### Crystals of space group Cmmm that contain oxygen, calculated band gap and effective electron mass

The following table contains calculated band gap and effective electron mass for 13 crystals of space group Cmmm that contain oxygen. The calculations used PBE as implemented in CP2K 2026.2. The structures used here had been relaxed previously with a separate method, PBEsol.

```
crystal     band gap (eV)  electron mass (mₑ)
K3TaSb2O9             0.4               0.222
HfSiGe2O8             2.3               0.330
SiGe2PbO8             0.8               0.188
SnSeO4                0.5               0.440
VGaO4                 0.4               0.727
Hf3TiO8               1.8               1.405
TiSnS2O2              0.3               0.394
Zr2HfSn3O9            1.8               0.349
Si3GeO8               3.7               0.418
NbGaO4                1.6               0.609
Ba3HfSn2O9            2.2               0.293
Sr3Zr2TiO9            2.6               0.666
Zr3GeO8               2.3               0.697
```

Hf3TiO8 has the largest effective electron mass in the table, 1.405 mₑ. The smallest value, 0.188 mₑ, belongs to SiGe2PbO8. The effective electron mass does not vary in any consistent way with the band gap among these crystals. For the 3 crystals that contain titanium, the effective electron mass averages 0.822 mₑ. The remaining crystals average 0.427 mₑ.